For 11 crystals that contain silicon, the minimum direct gap and formation energy were computed with PBEsol in GPAW. The table shows them. The mean atomic mass in the table is not a calculated result. It follows from the formula.

| crystal | mean atomic mass (u) | minimum direct gap (eV) | formation energy (eV/atom) |
|---|---|---|---|
| SiO2 (P2_13) | 20.03 | 5.662 | -2.7621 |
| Mg2SiO4 (I-42d) | 20.10 | 4.722 | -2.7986 |
| ZrSi5N8 (I-4) | 24.55 | 3.318 | -1.0475 |
| MgSiP2 (I-42d) | 28.58 | 1.145 | -0.4184 |
| Si2GeSnO8 (P2) | 31.29 | 2.930 | -2.1406 |
| NiSi3P4 (I-42m) | 33.36 | 0.483 | -0.2840 |
| Zr2SiGeO8 (P3m1) | 34.26 | 3.853 | -2.5809 |
| ZnCdSiO4 (Imma) | 38.55 | 1.092 | -1.7227 |
| SiGeSn2O8 (P3m1) | 38.84 | 1.796 | -1.5819 |
| HfSi2SnO8 (Imm2) | 40.11 | 2.840 | -2.5360 |
| SiGe (Pmma) | 50.36 | 0.496 | 0.0164 |

As a tendency, a larger minimum direct gap goes with a lower formation energy. Not every pair follows the tendency. ZrSi5N8 has a larger minimum direct gap than ZnCdSiO4 (3.318 eV against 1.092 eV), yet its formation energy of -1.0475 eV/atom is higher than the -1.7227 eV/atom of ZnCdSiO4.